## Computed band gaps of crystals that contain lithium

For 7 crystals that contain lithium, the table gives the band gaps as calculated with r2SCAN. The calculations were run in Quantum ESPRESSO 7.5. I should mention that the geometries were relaxed with PBE before these calculations were done. Unlike the other columns, the mean atomic mass was not calculated but taken from the formula.

\begin{tabular}{lrr}
\hline
crystal & band gap (eV) & mean atomic mass (u) \\
\hline
LiAu2 (CdI2 type) & 0.00 & 134 \\
Na2LiF3 (P-3m1) & 7.47 & 18 \\
LiS (P-62m) & 0.38 & 20 \\
Li2AgF3 (P6\_3/mcm) & 2.17 & 30 \\
Li2AuP (Cmcm) & 0.00 & 60 \\
LiMgN (half-Heusler) & 2.85 & 15 \\
Li2AgF3 (P-3m1) & 2.51 & 30 \\
\hline
\end{tabular}

If you separate the 3 crystals that contain fluorine from the others, the mean band gap comes to 4.05 eV for them and 0.81 eV for the rest. There is a general tendency for the band gap to fall as the mean atomic mass rises, though not in every case. Compare Li2AgF3 (P-3m1) and LiS: the mean atomic mass is higher for Li2AgF3 (P-3m1) (30 u, against 20 u), but the band gap is larger (2.51 eV, against 0.38 eV).